**Results for sheets that contain platinum: mean nearest-neighbour distance and band gap**

Here we collect mean nearest-neighbour distance and band gap of 10 sheets that contain platinum, each value calculated with rev-vdW-DF2 using CP2K.

| crystal | form | mean nearest-neighbour distance (Å) | band gap (eV) |
|---|---|---|---|
| Pt3Se4S2 | single layer | 2.4720 | 1.433 |
| ZrPtP2F2 | single layer | 2.1573 | 0.000 |
| PtS | single layer | 2.3334 | 0.000 |
| Pt3TeSe4S | single layer | 2.5116 | 0.979 |
| PtSe | single layer | 2.4686 | 0.000 |
| Pt3Te2Se4 | single layer | 2.5752 | 1.040 |
| Pt2Sn2Se3S5 | single layer | 2.4882 | 0.889 |
| PtSnS4 | single layer | 2.4459 | 1.282 |
| PtMoTe3Se | single layer | 2.6637 | 0.000 |
| PtTe | 4 layers | 2.6555 | 0.000 |

Averaged over the 5 crystals that contain sulfur, the band gap is 0.917 eV, against 0.208 eV for the rest. The band gap and the mean nearest-neighbour distance vary here without any clear connection.